Computed formation energy and volume per atom across crystals that contain indium

For 18 crystals that contain indium, the formation energy and volume per atom shown below come from calculations with r2SCAN, run in VASP 6.6.1.

<table>
<tr><th>crystal</th><th>formation energy (eV/atom)</th><th>volume per atom (Å³)</th></tr>
<tr><td>In2CuSn3 (P6_3/mmc)</td><td>0.080</td><td>25.41</td></tr>
<tr><td>In4AsN3 (Pmm2)</td><td>-0.052</td><td>18.21</td></tr>
<tr><td>Ga4In3As5N2 (R3m)</td><td>-0.184</td><td>21.53</td></tr>
<tr><td>AlGa3In2Sb6 (P3m1)</td><td>-0.203</td><td>31.13</td></tr>
<tr><td>Ga2In2Sb3P (Amm2)</td><td>-0.216</td><td>29.58</td></tr>
<tr><td>GaIn2N3 (I-4m2)</td><td>-0.256</td><td>14.14</td></tr>
<tr><td>AlInAsN (P3m1)</td><td>-0.282</td><td>18.81</td></tr>
<tr><td>Ga2In3Sb2As3 (R3m)</td><td>-0.293</td><td>28.76</td></tr>
<tr><td>In3Ag2Au3Pd4 (P-3m1)</td><td>-0.322</td><td>17.30</td></tr>
<tr><td>AlIn5N6 (R3)</td><td>-0.359</td><td>14.61</td></tr>
<tr><td>Ti4Al3In (Cmmm)</td><td>-0.391</td><td>16.79</td></tr>
<tr><td>ScIn3N4 (P-43m)</td><td>-0.548</td><td>15.36</td></tr>
<tr><td>In2S3 (Cc)</td><td>-0.738</td><td>26.34</td></tr>
<tr><td>Al2GaInS6 (R3)</td><td>-0.934</td><td>18.59</td></tr>
<tr><td>ScInN2 (P4/nmm)</td><td>-1.059</td><td>12.09</td></tr>
<tr><td>Y2Sc3In3N8 (Pm)</td><td>-1.269</td><td>12.75</td></tr>
<tr><td>Y3Sc2InN6 (P-3m1)</td><td>-1.707</td><td>13.24</td></tr>
<tr><td>ScGa2InO6 (P-3m1)</td><td>-2.494</td><td>11.33</td></tr>
</table>

Where the formation energy is higher, the volume per atom is mostly larger too. GaIn2N3 and In2S3 go against this tendency. GaIn2N3 has the higher formation energy (-0.256 eV/atom against -0.738 eV/atom), yet its volume per atom is smaller than that of In2S3: 14.14 Å³ compared with 26.34 Å³. The comparison of In4AsN3 with Ga2In3Sb2As3 runs against the trend as well. Although In4AsN3 has the higher formation energy (-0.052 eV/atom versus -0.293 eV/atom), the volume per atom of In4AsN3, at 18.21 Å³, is smaller than the 28.76 Å³ found for Ga2In3Sb2As3. AlGa3In2Sb6 tops the list for volume per atom with 31.13 Å³, while ScGa2InO6 comes last with 11.33 Å³. Whether all of these crystals can be made is a question such calculations do not answer, and a few exist only on paper.